Below are 16 crystals of three elements with their formation energy, longitudinal speed of sound and minimum optical phonon frequency. All values are calculated, with PET-MAD-S 1.6 in UPET.

| crystal | formation energy (eV/atom) | longitudinal speed of sound (km/s) | min. optical phonon at Γ (cm⁻¹) |
|---|---|---|---|
| Si4SnC5 (I-4) | -0.078 | 9.8 | 231 |
| Ta3Al2C5 (C2/m) | -0.423 | 7.2 | 141 |
| NbMoN2 (Imm2) | -0.901 | 7.0 | 198 |
| SiPbC2 (P3m1) | 0.842 | 5.9 | 53 |
| YGaN2 (P3m1) | -1.026 | 5.9 | 124 |
| Hf3C2N (C2/m) | -1.462 | 5.9 | 106 |
| TiAgRu2 (P4/mmm) | -0.048 | 4.9 | 114 |
| NbW2Mo (Pm) | -0.036 | 4.7 | 133 |
| ZrAlAu (Imma) | -0.631 | 4.7 | 50 |
| Mg5Te3Se2 (R3m) | -1.216 | 4.1 | 29 |
| KGaF4 (I-4m2) | -2.926 | 3.9 | -36 |
| ZnHgS2 (P6_3mc) | -0.587 | 3.9 | 21 |
| La3ScN (Pm-3m) | -0.571 | 3.7 | 71 |
| BeAuSb (P6_3mc) | 0.060 | 3.2 | 29 |
| Sr2LiPt (R3m) | -0.552 | 2.9 | 69 |
| Hf2Te3Se (Pm) | -1.136 | 2.3 | 57 |

In most pairs of crystals, the one with the higher minimum optical phonon frequency also has the higher longitudinal speed of sound. One deviation concerns Sr2LiPt and Mg5Te3Se2: with 69 cm⁻¹ against 29 cm⁻¹, Sr2LiPt has the higher minimum optical phonon frequency, yet its longitudinal speed of sound, 2.9 km/s, is lower than the 4.1 km/s of Mg5Te3Se2.

Hf2Te3Se and KGaF4 also go against the tendency: Hf2Te3Se has the higher minimum optical phonon frequency (57 cm⁻¹ against -36 cm⁻¹), yet its longitudinal speed of sound is lower than that of KGaF4 (2.3 km/s against 3.9 km/s). In this table the highest longitudinal speed of sound belongs to Si4SnC5, with 9.8 km/s, and the lowest longitudinal speed of sound to Hf2Te3Se, with 2.3 km/s. I list imaginary phonon frequencies as negative numbers in this table. Wherever one appears, the structure is not stable in the form given.